For 9 point defects in crystals that contain germanium, the maximum shift of a host atom and outward shift of the neighbours shown below come from calculations with Tersoff, run in LAMMPS.

| crystal | crystal structure | defect | max. shift of a host atom (Å) | mean outward shift of neighbours (Å) |
|---|---|---|---|---|
| SiGe2 | F222 | Si-on-Ge antisite (next to 2 Ge and 2 Si), −1% biaxial strain in the (110) plane, cell of 30 atoms | 0.034 | −0.034 |
| SiGe9 | R3m | Si-on-Ge antisite (site 5 of 9), cell of 30 atoms | 0.035 | −0.033 |
| SiGe | Imm2 | Si-on-Ge antisite (next to 2 Ge and 2 Si), −1% biaxial strain in the (001) plane, cell of 32 atoms | 0.035 | −0.031 |
| SiGe3 | P-4m2 | Ge-on-Si antisite, cell of 32 atoms | 0.033 | 0.033 |
| Ge | P6_3/mmc | Ge vacancy (site 2 of 2), cell of 71 atoms | 0.116 | 0.114 |
| SiGe13 | R3m | Ge vacancy (site 4 of 13), cell of 41 atoms | 0.179 | 0.133 |
| Si3Ge | P3m1 | Si vacancy (site 7 of 9), cell of 47 atoms | 0.182 | 0.171 |
| Si4Ge | C2/m | Si vacancy (site 2 of 4), cell of 29 atoms | 0.248 | 0.176 |
| Si5Ge | C2/m | Si vacancy (site 3 of 3), cell of 35 atoms | 0.236 | 0.227 |

As a rule, outward shift of the neighbours and maximum shift of a host atom rise together in this table. Not every pair fits. With an outward shift of the neighbours of 0.033 Å, the Ge-on-Si antisite in SiGe3 is ahead of the Si-on-Ge antisite in SiGe9 at −0.033 Å, but its maximum shift of a host atom of 0.033 Å is smaller than the 0.035 Å of the Si-on-Ge antisite in SiGe9. The Si vacancy in Si4Ge tops the list for maximum shift of a host atom with 0.248 Å, while the Ge-on-Si antisite in SiGe3 comes last with 0.033 Å.